# Transverse speed of sound and density of crystals that contain strontium

PBE calculations in VASP 6.6.1 supplied the transverse speed of sound and density of the 10 crystals that contain strontium in the following table. It should be borne in mind that these calculations say nothing about whether every crystal listed can be synthesised. Some are known only on paper.

```
crystal             transverse speed of sound (km/s)  density (g/cm³)
BaSrZrTiO6 (F-43m)                              4.09              5.6
SrZr2SnO6 (P4/mmm)                              3.77              5.5
SrSi2 (P4_332)                                  2.96              3.4
Sr6BiPN2 (Fm-3m)                                2.84              4.8
Sr4As2O (I4/mmm)                                2.71              4.4
BaSrLiReO6 (F-43m)                              2.65              6.5
SrInN (P4_2/mmc)                                2.41              5.3
SrCa3 (Cu3Au type)                              2.00              1.9
SrBr2 (fluorite)                                1.57              4.0
SrTl (CsCl type)                                1.49              6.9
```

The transverse speed of sound ranges from 1.49 km/s for SrTl to 4.09 km/s for BaSrZrTiO6. As far as this table goes, the transverse speed of sound does not follow the density in any clear way. For the 4 crystals that contain oxygen, the mean transverse speed of sound comes to 3.30 km/s. The remaining crystals average 2.21 km/s.